Calculated energy above the bulk and minimum direct gap for sheets that contain sulfur

Below are 19 sheets that contain sulfur. For each, the table gives energy above the bulk and minimum direct gap as calculated with optB88-vdW in CP2K.

| crystal | form | energy above the bulk (J/m²) | minimum direct gap (eV) |
|---|---|---|---|
| Mo2SeS3 | single layer | 0.43 | 1.578 |
| HfS2 | 3 layers | 0.47 | 2.013 |
| PtSeS | 3 layers | 0.50 | 0.965 |
| MoS2 | 2 layers | 0.46 | 1.627 |
| Sb2S3 | 3 layers | 0.42 | 0.426 |
| Hf3Se5S | single layer | 0.37 | 1.584 |
| ZrHf2S6 | 2 layers | 0.41 | 1.645 |
| Al2SeS | 3 layers | 0.34 | 2.471 |
| WS2 | 4 layers | 0.46 | 1.761 |
| SnS2 | 2 layers | 0.39 | 1.645 |
| W2SeS3 | single layer | 0.46 | 1.762 |
| ZrHfS4 | 3 layers | 0.42 | 1.105 |
| SrBiS2F | single layer | 0.61 | 0.937 |
| HfSeS | 3 layers | 0.42 | 0.809 |
| ZrHfSe2S2 | 2 layers | 0.39 | 0.717 |
| Ge2SeS | 2 layers | 0.53 | 1.454 |
| Zr2PtSnS8 | single layer | 0.43 | 0.907 |
| WTeS | single layer | 0.50 | 1.481 |
| ZrSnS4 | single layer | 0.41 | 0.725 |

Al2SeS has the largest minimum direct gap in the table, 2.471 eV. Sb2S3 has the smallest minimum direct gap, 0.426 eV. There is no clear link between energy above the bulk and minimum direct gap here.